## Point defects in crystals that contain nickel: distance to the site's neighbours and change in volume per atom

The table below lists the distance to the site's neighbours and change in volume per atom of 16 point defects in crystals that contain nickel, calculated with PBE in VASP 6.6.1.

| crystal | crystal structure | defect | mean distance to neighbours (Å) | change in volume (%) |
|---|---|---|---|---|
| NiAgO2 | R-3m | 25% Ge | 1.939 | 2.30 |
| KNiF3 | cubic perovskite | Au-doped, cell of 30 atoms | 2.293 | 4.89 |
| NiSi2 | fluorite | 25% Co | 2.323 | -1.96 |
| Co3Ni2Si10 | C2/m | 10% Al | 2.393 | 1.45 |
| Co2NiSi6 | Immm | 25% Cu | 2.398 | 2.21 |
| LaNi2P2 | I4/mmm | Zn-doped, cell of 25 atoms | 2.403 | 4.72 |
| ZrNi5 | F-43m | 5% Pd | 2.457 | 1.93 |
| Ni | fcc | Ru-doped, cell of 27 atoms | 2.510 | 1.31 |
| Ni3PtSi4 | P4mm | 8.33% Co | 2.517 | -0.42 |
| Ni5Cu3 | I4/mmm | 8.33% Mn | 2.520 | 0.32 |
| Fe2Ni | I4/mmm | 11.1% Cu | 2.524 | 0.76 |
| Al2Ni3Pt3 | Pmmm | 12.5% Fe, +2.4% biaxial strain in the (001) plane | 2.620 | -0.04 |
| NiSi | Pnma | 25% Au | 2.657 | 10.27 |
| Al4NiPt | I422 | 25% Ag | 2.726 | 2.93 |
| AlNiCu | P3m1 | 25% Cd | 2.747 | 6.51 |
| ScNiSi | Pnma | 12.5% Hf | 2.985 | -0.23 |

In this table there is no clear relation between the change in volume per atom and the distance to the site's neighbours.